**Films with (10-11) faces and their electron affinity and minimum direct gap**

Here we look at 11 films with (10-11) faces. For each one, PBEsol calculations in GPAW gave the electron affinity and minimum direct gap shown in the table.

```
crystal,crystal structure,film,electron affinity (eV),minimum direct gap (eV)
BaGe3(10-11),P6_3/mmc,3.8 Å,3.166,0.616
TiO2(10-11),P3_121,7.8 Å,4.482,3.570
SrZn2Sb2(10-11),P-3m1,10.4 Å,3.892,0.562
Mg3P2(10-11),P-3m1,12.5 Å,4.197,1.360
Na3Sb(10-11),P6_3/mmc,8.3 Å,2.451,0.334
Al2O3(10-11),R-3c,3.9 Å,3.626,3.574
Ge2Sn(10-11),P-3m1,"6.9 Å, H-capped",4.223,0.328
Sn(10-11),P6_3/mmc,"8.8 Å, H-capped",3.958,0.672
TiZnO3(10-11),R-3,8.4 Å,3.979,2.771
Ge(10-11),P6_3/mmc,"10.7 Å, H-capped",3.747,0.612
Si(10-11),R-3,"5.8 Å, H-capped",3.560,1.492
```

Compare the electron affinity and minimum direct gap columns: no clear pattern links them.